Band gaps of crystals that contain aluminium

Using VASP 6.6.1, the band gaps were calculated at the G0W0@PBEsol level for 8 crystals that contain aluminium, and the values are summarised in the following table. The structures were not relaxed in this step but had already been optimised with PBEsol. The mean atomic mass given in the table is derived from the composition alone and is not a result of the calculations.

```
crystal            mean atomic mass (u)  band gap (eV)
Al2InSb2As (P3m1)                  81.2           0.77
Li2AlPt (F-43m)                    59.0           0.00
Al2GaAs3 (I-4m2)                   58.1           1.89
LaAlO3 (I4/mcm)                    42.8           4.98
InAlN2 (R3m)                       42.5           1.79
ScAlN2 (Pmn2_1)                    25.0           2.65
AlN (rock salt)                    20.5           6.35
Sc2AlB3N6 (P31m)                   19.4           3.50
```

Broadly speaking, the band gap and the mean atomic mass move in opposite directions: where the former is larger, the latter is usually lower. The comparison of LaAlO3 with ScAlN2 runs counter to this trend. Although LaAlO3 has the larger band gap of the two (4.98 eV against 2.65 eV), its mean atomic mass is higher (42.8 u against 25.0 u).